Here we collect 9 oxygen vacancies in crystals that contain oxygen and list their maximum shift of a host atom, outward shift of the neighbours, gap between filled and empty levels and maximum atomic spin moment. All values were calculated with PBEsol, using the unnamed plane-wave code.

```
crystal	crystal structure	defect	max. shift of a host atom (Å)	mean outward shift of neighbours (Å)	gap between filled and empty levels (eV)	max. spin moment of an atom (μB)
ScV2AgO7	C2	O vacancy (site 3 of 4), cell of 32 atoms	0.97	0.966	0.00	0.584
MoPbO4	I4_1/a	O vacancy, cell of 23 atoms	0.85	0.200	0.03	0.620
ZnWO4	P2/c	O vacancy (2-fold site), cell of 23 atoms	0.18	0.179	0.00	0.398
Th2CeO6	Immm	O vacancy (next to 2 Ce and 2 Th), cell of 35 atoms	0.20	0.143	0.00	0.486
ZrTi3O8	Pmm2	O vacancy (site 5 of 6), cell of 47 atoms	0.34	0.084	0.00	0.359
Gd2O3	P-3m1	O vacancy (6-fold site), cell of 29 atoms	0.06	0.063	0.49	6.750
Ba2ZrTiO6	Fm-3m	O vacancy (site 2 of 3), cell of 29 atoms	0.07	0.058	0.00	0.012
Li2V2MnFeO8	C2/m	O vacancy (next to 1 Fe, 1 Li and 1 V), cell of 41 atoms	0.13	0.018	0.00	3.792
Mg3MnO4	C2/m	O vacancy (next to 5 Mg and 1 Mn), cell of 31 atoms	0.11	0.003	0.63	4.032
```

In most cases, going to a crystal with a larger maximum shift of a host atom also brings a larger outward shift of the neighbours. The O vacancy in ZrTi3O8 and the O vacancy in ZnWO4 run against this: the O vacancy in ZrTi3O8 has the larger maximum shift of a host atom (0.34 Å against 0.18 Å), yet its outward shift of the neighbours is smaller (0.084 Å against 0.179 Å). If we sort the table by maximum shift of a host atom, the O vacancy in ScV2AgO7 comes out on top with 0.97 Å and the O vacancy in Gd2O3 at the bottom with 0.06 Å.